Computed change in volume per atom and distance to the site's neighbours of point defects in crystals that contain niobium

For 7 point defects in crystals that contain niobium, MACE-MPA-0 calculations in MACE yield the change in volume per atom and distance to the site's neighbours shown in the table.

<table>
<tr><th>crystal</th><th>crystal structure</th><th>defect</th><th>change in volume (%)</th><th>mean distance to neighbours (Å)</th></tr>
<tr><td>ZrNbC2</td><td>R-3m</td><td>W-doped, cell of 28 atoms</td><td>-0.86</td><td>2.2268</td></tr>
<tr><td>NbPbO3</td><td>cubic perovskite</td><td>25% In</td><td>-0.19</td><td>2.9597</td></tr>
<tr><td>Ba2LaNbO6</td><td>C2/m</td><td>25% Sn</td><td>0.42</td><td>2.1110</td></tr>
<tr><td>Zr3Nb2Ga3</td><td>P6_3/mcm</td><td>Cd-doped, cell of 32 atoms</td><td>1.21</td><td>2.9630</td></tr>
<tr><td>ZrTi2NbSi8</td><td>Cm</td><td>Sb-doped, cell of 48 atoms</td><td>1.69</td><td>2.6662</td></tr>
<tr><td>Hf3TaNb2N6</td><td>P3m1</td><td>5.56% S</td><td>2.01</td><td>2.3992</td></tr>
<tr><td>NbN</td><td>WC type</td><td>12.5% S</td><td>5.36</td><td>2.3732</td></tr>
</table>

Across the table, the distance to the site's neighbours and the change in volume per atom vary without a clear connection. At 2.9630 Å, the distance to the site's neighbours of Cd-doped Zr3Nb2Ga3 is the largest in the set. Ba2LaNbO6 with 25% Sn has the smallest, 2.1110 Å.